**A table of crystals that contain antimony with their minimum direct gaps**

Calculations with HSE06 in VASP give the minimum direct gaps for the 12 crystals that contain antimony in the table below. Before these calculations, the structures were relaxed with a different method, PBE. Unlike the other columns, the mean atomic mass needs no calculation of this kind, since the formula alone fixes it.

| crystal | mean atomic mass (u) | minimum direct gap (eV) |
|---|---|---|
| InSb (zinc blende) | 118 | 0.158 |
| Sb2Te2Se (Cm) | 116 | 0.378 |
| NaLaSbI (P4/mmm) | 103 | 0.336 |
| LiCu2SbI6 (P4/m) | 102 | 0.426 |
| AlGa3InSb5 (R3m) | 96 | 0.335 |
| ScGeSbSe4 (Cmme) | 79 | 0.171 |
| CaMn2Sb2 (P-3m1) | 79 | 1.934 |
| CaMg2Sb2 (P-3m1) | 66 | 2.019 |
| Al3SbAs2 (Imm2) | 59 | 1.863 |
| Na2Sr6BiSbO12 (R-3) | 50 | 3.653 |
| KSbO3 (R-3) | 42 | 4.368 |
| NaSbO3 (R-3) | 39 | 4.397 |

Crystals with a larger minimum direct gap mostly have a lower mean atomic mass. Sb2Te2Se and ScGeSbSe4 go against the tendency. Although the minimum direct gap of Sb2Te2Se is larger (0.378 eV versus 0.171 eV), its mean atomic mass is higher than that of ScGeSbSe4 (116 u versus 79 u). The minimum direct gap is largest for NaSbO3, at 4.397 eV, and smallest for InSb, at 0.158 eV. The mean minimum direct gap is 4.139 eV for the 3 crystals that contain oxygen and 0.847 eV for all the others.